For 7 crystals that contain copper, we calculated volume per atom, formation energy and net spin moment per atom with PBEsol as implemented in VASP, and the results are collected below.

```json
[
  {"crystal": "NiCu2Ag (R-3m)", "volume per atom (Å³)": 12.5, "formation energy (eV/atom)": 0.122, "net moment per atom (μB)": 0.04},
  {"crystal": "Al2Ni2CuAg5 (Pm)", "volume per atom (Å³)": 14.7, "formation energy (eV/atom)": 0.098, "net moment per atom (μB)": 0.06},
  {"crystal": "Co3Cu3Sb2 (P4mm)", "volume per atom (Å³)": 13.1, "formation energy (eV/atom)": 0.086, "net moment per atom (μB)": 0.29},
  {"crystal": "Co3Ni3Cu2 (Pmm2)", "volume per atom (Å³)": 10.6, "formation energy (eV/atom)": 0.078, "net moment per atom (μB)": 0.81},
  {"crystal": "CoNiCu3Pt (P3m1)", "volume per atom (Å³)": 11.9, "formation energy (eV/atom)": 0.029, "net moment per atom (μB)": 0.36},
  {"crystal": "V2MnCuTe7 (C2)", "volume per atom (Å³)": 27.1, "formation energy (eV/atom)": 0.022, "net moment per atom (μB)": 0.40},
  {"crystal": "MnCoCu3Pd3 (P-4m2)", "volume per atom (Å³)": 12.9, "formation energy (eV/atom)": -0.008, "net moment per atom (μB)": 0.81}
]
```

The net spin moment per atom and the formation energy tend to move in opposite directions: where the net spin moment per atom is larger, the formation energy is mostly lower. The tendency does not hold for Co3Ni3Cu2 and V2MnCuTe7. The net spin moment per atom is 0.81 μB for Co3Ni3Cu2 and 0.40 μB for V2MnCuTe7, while the formation energy is 0.078 eV/atom and 0.022 eV/atom respectively, so the formation energy of Co3Ni3Cu2 is higher.